Calculated bulk modulus and density of crystals of two elements

We calculated the bulk modulus and density of 14 crystals of two elements with CHGNet 0.3.0, using the chgnet package, and list them in the following table.

| crystal | structure | bulk modulus (GPa) | density (g/cm³) |
|---|---|---|---|
| W3Mo | P4/mmm | 310 | 16.7 |
| WN | wurtzite | 263 | 13.8 |
| WC | WC type | 225 | 15.3 |
| ThN | rock salt | 205 | 11.8 |
| Ga2O3 | R-3c | 186 | 6.2 |
| PtSi2 | Pnnm | 160 | 8.6 |
| AuPd3 | Cmmm | 150 | 13.4 |
| HfZn2 | cubic Laves | 85 | 10.3 |
| SiSn | zinc blende | 77 | 4.4 |
| FeF2 | rutile | 67 | 4.1 |
| Mg2Ge | antifluorite | 64 | 3.0 |
| AlAs | wurtzite | 59 | 3.6 |
| InP | wurtzite | 40 | 4.6 |
| Rb2Te | antifluorite | 9 | 3.1 |

Across the table, a higher bulk modulus and a higher density generally occur together. Exceptions exist. One is Ga2O3, whose bulk modulus of 186 GPa is higher than the 150 GPa of AuPd3, while its density of 6.2 g/cm³ is lower than the 13.4 g/cm³ of AuPd3.